The Fermi velocity and lattice parameter a of 9 crystals with the Heusler structure were obtained from r2SCAN calculations run in VASP, and the results are tabulated here. Unlike the other columns, the mean atomic mass followed directly from the chemical formula.

| crystal | mean Fermi velocity (×10⁵ m/s) | a (Å) | mean atomic mass (u) |
|---|---|---|---|
| SrCdHg2 | 8.85 | 7.4917 | 150 |
| LiLu2Pt | 3.14 | 6.8516 | 138 |
| TiGaAu2 | 4.74 | 6.4250 | 128 |
| FePd2Pt | 3.37 | 6.1824 | 116 |
| TiZn2Pt | 2.19 | 6.1222 | 93 |
| MnGaPd2 | 7.69 | 6.1654 | 84 |
| NbCo2Ag | 3.28 | 5.9918 | 80 |
| LiGa2Ru | 7.40 | 6.0018 | 62 |
| Al2NiAg | 11.30 | 6.0449 | 55 |

Crystals with a larger lattice parameter a mostly had a higher mean atomic mass as well. Al2NiAg and NbCo2Ag went against this. With a lattice parameter a of 6.0449 Å, Al2NiAg exceeded NbCo2Ag, at 5.9918 Å, yet the mean atomic mass of Al2NiAg was 55 u and thus lower than the 80 u of NbCo2Ag. The lattice parameter a ranged from 5.9918 Å for NbCo2Ag to 7.4917 Å for SrCdHg2.